**Crystals that contain phosphorus: effective hole mass, effective electron mass and band gap**

The table below lists the effective hole mass, effective electron mass and band gap of 7 crystals that contain phosphorus, as calculated with rev-vdW-DF2 in Quantum ESPRESSO 7.5.

```
crystal	structure	hole mass (mₑ)	electron mass (mₑ)	band gap (eV)
LiPO3	R3m	2.4	0.71	3.072
PBr2	P-1	1.3	1.05	1.813
GaBP2	P-6m2	0.6	0.25	0.836
Al2B4P3N3	Amm2	0.6	0.64	0.614
PtSnP2Se6	C2	2.0	0.55	0.582
SiPbSbP	R3m	0.3	0.31	0.434
AlB3PN3	P-6m2	0.5	0.32	0.374
```

The largest band gap is found for LiPO3 and the smallest for AlB3PN3. On the whole, the crystals with the larger effective hole mass are also those with the larger band gap. Compare PtSnP2Se6 with GaBP2. The effective hole mass is larger for PtSnP2Se6 (2.0 mₑ, against 0.6 mₑ), while the band gap of PtSnP2Se6 is smaller (0.582 eV, against 0.836 eV). Of the crystals in the table, 3 contain boron. Their mean band gap is 0.608 eV, and that of the others 1.475 eV.